Calculated densities for crystals of space group Amm2 that contain phosphorus

The 17 crystals of space group Amm2 that contain phosphorus in the table come with their densities. These are PBEsol results from GPAW. The mean atomic mass follows directly from each formula.

```json
[
  {"crystal": "Li4SiSnP4", "mean atomic mass (u)": 29.8, "density (g/cm³)": 2.749},
  {"crystal": "TaNb2WP4", "mean atomic mass (u)": 84.3, "density (g/cm³)": 9.211},
  {"crystal": "TaWMoP3", "mean atomic mass (u)": 92.3, "density (g/cm³)": 10.454},
  {"crystal": "Ta3W3B2P2", "mean atomic mass (u)": 117.8, "density (g/cm³)": 14.845},
  {"crystal": "ZnIn2SnP4", "mean atomic mass (u)": 67.2, "density (g/cm³)": 4.695},
  {"crystal": "ZnCu5BiAsP2", "mean atomic mass (u)": 72.9, "density (g/cm³)": 7.679},
  {"crystal": "TiPN3", "mean atomic mass (u)": 24.2, "density (g/cm³)": 3.139},
  {"crystal": "CuPS2", "mean atomic mass (u)": 39.7, "density (g/cm³)": 4.276},
  {"crystal": "V2AsP", "mean atomic mass (u)": 51.9, "density (g/cm³)": 6.217},
  {"crystal": "Al4AsP3", "mean atomic mass (u)": 34.5, "density (g/cm³)": 2.712},
  {"crystal": "Li4SiPbP4", "mean atomic mass (u)": 38.7, "density (g/cm³)": 3.488},
  {"crystal": "TaReMoP3", "mean atomic mass (u)": 92.7, "density (g/cm³)": 10.630},
  {"crystal": "Sr2Pd4BiAsP2", "mean atomic mass (u)": 94.7, "density (g/cm³)": 7.910},
  {"crystal": "Li4SiGeP4", "mean atomic mass (u)": 25.2, "density (g/cm³)": 2.436},
  {"crystal": "PSe2F", "mean atomic mass (u)": 52.0, "density (g/cm³)": 3.144},
  {"crystal": "Mg5ZnBiAsP2", "mean atomic mass (u)": 53.3, "density (g/cm³)": 3.780},
  {"crystal": "Ta2AsP", "mean atomic mass (u)": 116.9, "density (g/cm³)": 11.969}
]
```

Where the mean atomic mass is higher, the density is usually higher too. Al4AsP3 and TiPN3 go against this tendency. Al4AsP3 has the higher mean atomic mass (34.5 u against 24.2 u), but its density is lower (2.712 g/cm³ against 3.139 g/cm³).

Why is Al4AsP3 less dense than TiPN3 when its atoms are heavier? Its atoms take up more room. The volume per atom is 21.1 Å³ for Al4AsP3 and 12.8 Å³ for TiPN3. Since density is mass over volume per atom, that is the full explanation. The highest density in the table belongs to Ta3W3B2P2, at 14.845 g/cm³. The lowest belongs to Li4SiGeP4, at 2.436 g/cm³.